Computed density and volume per atom for crystals that contain oxygen

Below are 8 crystals that contain oxygen with their density and volume per atom. We computed them with PET-MAD-S 1.6, using UPET. The column with mean atomic mass needs no calculation. The formula fixes it.

| crystal | structure | mean atomic mass (u) | density (g/cm³) | volume per atom (Å³) |
|---|---|---|---|---|
| Li4H4SeSO10 | P1 | 15 | 2.36 | 10.66 |
| Mg3P2O8 | P2_1/c | 20 | 2.76 | 12.17 |
| AlPO4 | P2_1 | 20 | 2.19 | 15.42 |
| KCaCO3F | P-6m2 | 23 | 2.64 | 14.23 |
| SrTiO3 | cubic perovskite | 37 | 5.11 | 11.92 |
| SiGeSn2O8 | C2/m | 39 | 6.28 | 10.27 |
| HfTi2O6 | C222 | 41 | 3.22 | 21.24 |
| ZnI2O6 | P2_1 | 46 | 5.25 | 14.58 |

A higher density tends to go with a higher mean atomic mass. Li4H4SeSO10 and AlPO4 break the trend. With 2.36 g/cm³, the density of Li4H4SeSO10 is higher than the 2.19 g/cm³ of AlPO4. The mean atomic mass of Li4H4SeSO10 is lower, though: 15 u against 20 u. Why is AlPO4 less dense than Li4H4SeSO10 when its atoms are heavier? Its atoms take up more room: 15.42 Å³ per atom against 10.66 Å³. Density is mean atomic mass over volume per atom. Of all crystals here, SiGeSn2O8 has the highest density (6.28 g/cm³) and AlPO4 the lowest density (2.19 g/cm³).